This memo covers 10 crystals that contain barium. Their elastic constant C11 and longitudinal speed of sound come from LDA calculations run in SIESTA and are given in the table that follows.

| crystal | C11 (GPa) | longitudinal speed of sound (km/s) |
|---|---|---|
| K2BaS2 (P-3m1) | 58.55 | 4.29 |
| BaLi2S2 (P-3m1) | 73.45 | 4.99 |
| BaMg2Bi2 (P-3m1) | 73.95 | 3.44 |
| BaAg2S2 (P-3m1) | 117.34 | 4.12 |
| Ba2NaBrO6 (Fm-3m) | 192.17 | 5.66 |
| Ba2CaMoO6 (Fm-3m) | 275.79 | 6.34 |
| Ba2TaPO6 (P4/mmm) | 341.00 | 6.18 |
| BaNbO3 (cubic perovskite) | 389.24 | 7.05 |
| BaMoO3 (cubic perovskite) | 406.37 | 7.09 |
| BaSrNb2O6 (P4/mmm) | 418.08 | 7.30 |

In most rows, a higher elastic constant C11 is paired with a higher longitudinal speed of sound. Treat this as a tendency, not a rule. BaMg2Bi2 and K2BaS2 go against this tendency. The elastic constant C11 of BaMg2Bi2 (73.95 GPa) is higher than that of K2BaS2 (58.55 GPa), yet its longitudinal speed of sound (3.44 km/s) is lower than the longitudinal speed of sound of K2BaS2 (4.29 km/s). The 6 crystals that contain oxygen have a mean longitudinal speed of sound of 6.60 km/s. The others average 4.21 km/s.